# Crystals of space group I2_12_12_1 that contain tin: mean nearest-neighbour distance, lattice parameter b and band gap

Using the unnamed code and the r2SCAN method, we computed the mean nearest-neighbour distance, lattice parameter b and band gap for 7 crystals of space group I2_12_12_1 that contain tin, and the table gathers them in one place.

```
crystal    mean nearest-neighbour distance (Å)  b (Å)  band gap (eV)
SnSeS                                    2.460   6.12           2.00
CdSnAsP                                  2.568   6.06           0.36
MgSnAsP                                  2.557   6.03           1.37
SiGe2Sn                                  2.478   5.85           0.39
ZnSnAsP                                  2.443   5.76           0.75
Si3Ge4Sn                                 2.434   5.69           0.57
SiGe2SnC4                                1.962   4.65           1.74
```

There is a general tendency in the table for a larger mean nearest-neighbour distance to go along with a larger lattice parameter b. One exception is MgSnAsP. Its mean nearest-neighbour distance of 2.557 Å is larger than the 2.460 Å of SnSeS, but its lattice parameter b, at 6.03 Å, is smaller than that of SnSeS, at 6.12 Å. The largest mean nearest-neighbour distance belongs to CdSnAsP (2.568 Å), while SiGe2SnC4 has the smallest (1.962 Å).